A comparison of density, volume per atom and formation energy across crystals that contain arsenic

For 8 crystals that contain arsenic, the density, volume per atom and formation energy were calculated with PBEsol, using the unnamed code, and the results are collected in the following table.

```
crystal,structure,density (g/cm³),volume per atom (Å³),formation energy (eV/atom)
MgSiAs2,I-42d,3.603,23.30,-0.290
Al2InAsP2,Cm,3.721,22.73,-0.416
Ga3AsP2,Cc,4.581,20.90,-0.376
Sn6As3P,R-3m,5.476,29.35,0.182
Ga4InAs4N,R3m,5.567,21.10,-0.209
Ga3AsN4,P3m1,5.698,12.39,-0.133
Nb4As3P,C2,7.778,16.74,-0.835
YInPt2As,P4/nmm,10.962,20.26,-0.679
```

As a rule, though with some exceptions, the crystals with a larger volume per atom are those with a lower density. Sn6As3P departs from this tendency. Its volume per atom is larger than that of Al2InAsP2 (29.35 Å³ against 22.73 Å³), yet its density is higher (5.476 g/cm³ against 3.721 g/cm³). It may appear surprising that Sn6As3P is denser than Al2InAsP2 while occupying more volume per atom. The explanation lies in the mean atomic mass, which is 96.8 u for Sn6As3P and 50.9 u for Al2InAsP2. As density is mass over volume per atom, this difference fully accounts for the result. The volume per atom ranges from 12.39 Å³ for Ga3AsN4 to 29.35 Å³ for Sn6As3P. The 3 crystals that contain gallium have a mean volume per atom of 18.13 Å³, compared with 22.48 Å³ for the remainder.